Point defects in crystals that contain niobium: density of states near the Fermi level and maximum atomic spin moment

The values in the following table are density of states near the Fermi level and maximum atomic spin moment for 6 point defects in crystals that contain niobium, all computed with PBEsol in SIESTA 5.4.2.

| crystal | crystal structure | defect | DOS within 0.4 eV of the Fermi level (states/eV per atom) | max. spin moment of an atom (μB) |
|---|---|---|---|---|
| Nb3Pt | Pm-3n | 25% Fe | 0.9 | 1.274 |
| NbCo4Mo | F-43m | 25% Fe | 1.4 | 1.776 |
| NbMnC | Pnc2 | N-doped, cell of 24 atoms | 0.7 | 1.931 |
| Hf2NbVO8 | Cmm2 | O vacancy (site 2 of 4), cell of 23 atoms | 0.4 | 2.337 |
| Ba2NbFeO6 | P4/mmm | Ba vacancy, cell of 29 atoms | 0.2 | 3.434 |
| NbFeF6 | Fm-3m | Nb vacancy, cell of 31 atoms | 0.3 | 3.906 |

- The density of states near the Fermi level is highest for NbCo4Mo with 25% Fe, with 1.4 states/eV per atom, and lowest for the Ba vacancy in Ba2NbFeO6, with 0.2 states/eV per atom.
- Broadly, a larger maximum atomic spin moment comes with a lower density of states near the Fermi level in this table, although the pattern is not strict.
- Compare NbCo4Mo with 25% Fe and Nb3Pt with 25% Fe: maximum atomic spin moment 1.776 μB and 1.274 μB, density of states near the Fermi level 1.4 states/eV per atom and 0.9 states/eV per atom. Here the crystal with the larger maximum atomic spin moment has the higher density of states near the Fermi level, against the trend.